**Computed electron affinity, minimum direct gap and ionisation energy of selected films with (0001) faces**

Each row of the table is one of 9 films with (0001) faces. The columns give the electron affinity, minimum direct gap and ionisation energy. All entries were obtained with HSE06@PBE in GPAW. The crystal structures had been relaxed with PBEsol before these calculations.

```
crystal         crystal structure                    film  electron affinity (eV)  minimum direct gap (eV)  ionisation energy (eV)
In2S3(0001)                  R-3c                  11.7 Å                    5.70                    1.704                     7.4
SnO2(0001)                 P3_121                  10.4 Å                    5.32                    3.399                     8.7
SiO2(0001)                 P3_121                   5.4 Å                    4.21                    5.543                     9.6
GaInO3(0001)                  R-3                  18.8 Å                    4.17                    3.311                     7.5
Si3N4(0001)                P6_3/m                   5.8 Å                    3.35                    3.728                     7.1
CaCd2Sb2(0001)                  –  8 Å, Cd at the surface                    2.94                    1.436                     4.4
AlGaO3(0001)                  R-3                  13.3 Å                    2.37                    5.566                     7.9
MgSnO3(0001)                  R-3                   4.7 Å                    2.16                    4.859                     6.9
Rb3Sb(0001)              P6_3/mmc                  22.3 Å                    1.76                    0.892                     2.5
```

Sorted by electron affinity, the table starts with Rb3Sb(0001) at 1.76 eV. It ends with In2S3(0001) at 5.70 eV. In most pairs of crystals, the one with the larger electron affinity also has the higher ionisation energy. An exception appears with In2S3(0001) and SiO2(0001). With 5.70 eV, In2S3(0001) has the larger electron affinity, while SiO2(0001) has 4.21 eV. The ionisation energy of In2S3(0001), 7.4 eV, is lower than the 9.6 eV of SiO2(0001).